**Table of Young's modulus and mean nearest-neighbour distance for crystals of space group Cmc2_1**

The table lists the Young's modulus and mean nearest-neighbour distance of 19 crystals of space group Cmc2_1. All values were calculated with PBEsol in VASP 6.6.1.

| crystal | Young's modulus (GPa) | mean nearest-neighbour distance (Å) |
|---|---|---|
| Al3SbAs2 | 87.06 | 2.496 |
| TiSi2C3 | 244.36 | 1.905 |
| Al3PN2 | 202.15 | 1.982 |
| CdHg2SeS2 | 41.92 | 2.553 |
| AlB2N3 | 528.60 | 1.629 |
| CsRbS3 | 20.38 | 2.579 |
| Si2N2O | 223.30 | 1.671 |
| BaCa2As2 | 53.45 | 3.000 |
| Cu2SiO3 | 50.86 | 1.711 |
| SiSn2C3 | 276.88 | 1.983 |
| Ga3As2N | 138.31 | 2.130 |
| Al3As2P | 102.12 | 2.399 |
| MgZrTiO5 | 171.11 | 1.946 |
| CsKS3 | 22.75 | 2.559 |
| Li2AgI3 | 13.73 | 2.747 |
| HfSi2C3 | 233.47 | 1.926 |
| RbKS3 | 25.18 | 2.531 |
| Ba2PbAs2 | 40.53 | 2.991 |
| RbNaS3 | 24.40 | 2.484 |

AlB2N3 has the highest Young's modulus in the table, at 528.60 GPa. Li2AgI3 has the lowest Young's modulus, at 13.73 GPa. The Young's modulus and the mean nearest-neighbour distance tend to move in opposite directions. A crystal with a higher Young's modulus usually has a smaller mean nearest-neighbour distance. BaCa2As2 and RbNaS3 go against this trend. The Young's modulus of BaCa2As2 is higher (53.45 GPa against 24.40 GPa). But its mean nearest-neighbour distance is larger (3.000 Å against 2.484 Å).